This brief covers 10 crystals of four elements. The minimum direct gap and effective hole mass in the table come from my PBEsol calculations in VASP 6.6.1. I used structures that had already been relaxed with PBE. Mean atomic masses come from the chemical formulas and are not part of the computed results.

| crystal | structure | minimum direct gap (eV) | mean atomic mass (u) | hole mass (mₑ) |
|---|---|---|---|---|
| CdSnPb4Te6 | P-3m1 | 0.6 | 152 | 0.18 |
| SnPb4SeS4 | I4mm | 0.3 | 115 | 0.27 |
| MgZn5Pb2Te8 | P3m1 | 1.1 | 112 | 0.51 |
| Li2ZnSnSe4 | I-4 | 1.4 | 64 | 0.41 |
| SrHfAl2O6 | P4/mmm | 2.7 | 42 | 1.85 |
| HfTi2GeO8 | Imm2 | 1.4 | 40 | 2.06 |
| YSc4InN6 | C2 | 1.4 | 39 | 0.44 |
| Y2ScAlO6 | Fm-3m | 2.5 | 35 | 0.82 |
| ZrTi5N4O6 | Cm | 1.6 | 30 | 0.85 |
| Mg2TiGeO6 | R3 | 3.2 | 27 | 1.60 |

I see a tendency for a larger minimum direct gap to go with a lower mean atomic mass. It is not without exceptions. SrHfAl2O6 and YSc4InN6 do not fit the tendency. With 2.7 eV against 1.4 eV, SrHfAl2O6 has the larger minimum direct gap, while its mean atomic mass of 42 u is higher than the 39 u of YSc4InN6.

For the 3 entries that contain lead, the mean minimum direct gap comes to 0.7 eV. For the others it is 2.0 eV. Mg2TiGeO6 has the largest minimum direct gap here (3.2 eV), while SnPb4SeS4 has the smallest (0.3 eV).